**Electron affinity and band gap across films that contain carbon**

The table lists electron affinity and band gap for 8 films that contain carbon, calculated at the LDA level with GPAW. Structures were relaxed beforehand with PBEsol.

```
crystal         crystal structure                     film  electron affinity (eV)  band gap (eV)
CsKPtC2(11-20)                  –  10 Å, Cs at the surface                   1.371          0.877
K2PtC2(11-20)                   –   10 Å, K at the surface                   2.029          0.587
SiC(110)              zinc blende          4.6 Å, H-capped                   2.836          2.571
TiSiC2(11-20)                P3m1                    9.7 Å                   3.630          0.906
Al2TeC(11-20)                 R3m                    7.3 Å                   4.120          0.780
VInC2(11-20)                  R3m                   10.2 Å                   4.209          0.282
In2CS(11-20)                  R3m                    7.6 Å                   4.599          0.542
Si3SnC4(11-20)               P3m1                    8.0 Å                   4.860          0.219
```

Crystals with a larger band gap mostly have a smaller electron affinity. One departure: SiC(110) exceeds CsKPtC2(11-20) in band gap (2.571 eV against 0.877 eV), while its electron affinity of 2.836 eV is larger than the 1.371 eV of CsKPtC2(11-20). Among these crystals, Si3SnC4(11-20) shows the largest electron affinity and CsKPtC2(11-20) the smallest, with 4.860 eV and 1.371 eV.